## Computed density and shear modulus of crystals that contain scandium

The following data cover 13 crystals that contain scandium. For each, the table gives the density and shear modulus, calculated with SevenNet-l3i5 in SevenNet.

| crystal | structure | density (g/cm³) | shear modulus (GPa) |
|---|---|---|---|
| Sc5InN6 | Cmmm | 5.0 | 122.59 |
| ScAl3Ga4O12 | R3 | 5.1 | 92.35 |
| Y2Sc2GaN5 | R3m | 5.4 | 90.27 |
| Sc2Sn2O7 | Fd-3m | 5.5 | 81.46 |
| Ba2ScHfO6 | Fm-3m | 6.6 | 68.33 |
| Sr4ScNbO8 | C2/m | 4.8 | 63.70 |
| ScNbSi4 | Amm2 | 4.4 | 60.93 |
| YScTi2O7 | C2 | 3.6 | 40.50 |
| Sc2CoMoO6 | C2/m | 4.6 | 35.99 |
| Sc2CoRuO6 | C2/m | 5.0 | 31.64 |
| NaScPd6O8 | Pm-3 | 7.1 | 31.63 |
| ScZrVMn | Pmmm | 5.7 | 23.62 |
| Eu2Sc2As2C | P-6m2 | 5.5 | 21.06 |

Among these crystals the density is highest for NaScPd6O8 and lowest for YScTi2O7, with values of 7.1 g/cm³ and 3.6 g/cm³. Sorting the table by the density leaves the shear modulus without any clear pattern. Y2Sc2GaN5 and Eu2Sc2As2C have nearly the same density (5.4 g/cm³ and 5.5 g/cm³), but clearly different shear moduli: 90.27 GPa and 21.06 GPa.